This table contains distance to the site's neighbours, maximum gap near the Fermi level and change in volume per atom of 11 point defects in crystals that contain gallium. The values come from PBEsol calculations run in VASP.

| crystal | crystal structure | defect | mean distance to neighbours (Å) | max. gap near the Fermi level (eV) | change in volume (%) |
|---|---|---|---|---|---|
| Al3GaIn2Sb6 | Cm | 5.56% Te | 2.85 | 0.3 | 1.029 |
| Al5GaSb6 | Pm | Mg-doped, cell of 24 atoms | 2.75 | 0.6 | 0.954 |
| Ga3As2P | P6_3mc | In-doped, cell of 36 atoms | 2.58 | 0.6 | 1.268 |
| AlGa2P3 | I-4m2 | 10% Mg | 2.48 | 1.5 | 1.153 |
| Ga2InAsP2 | P3m1 | 12.5% Si | 2.44 | 0.7 | 0.462 |
| Al4GaB3P8 | Cm | 12.5% Si | 2.23 | 0.4 | 0.293 |
| Sc2Ga5InN8 | P-42m | Pb-doped, cell of 32 atoms | 2.22 | 1.4 | 2.056 |
| Ga3InN4 | Pmn2_1 | 16.7% Sn | 2.12 | 0.4 | 5.452 |
| Al2Ga3N5 | Cm | 20% O | 2.07 | 1.3 | 4.142 |
| GaAl3N4 | P3m1 | Zn-doped, cell of 32 atoms | 1.99 | 3.1 | 0.219 |
| AlGa4InN6 | P3m1 | 8.33% Fe | 1.97 | 0.6 | 0.092 |

Sorting the entries by change in volume per atom does not produce any clear trend in distance to the site's neighbours. The mean change in volume per atom is 2.392 % among the 5 crystals that contain nitrogen and 0.860 % among the rest.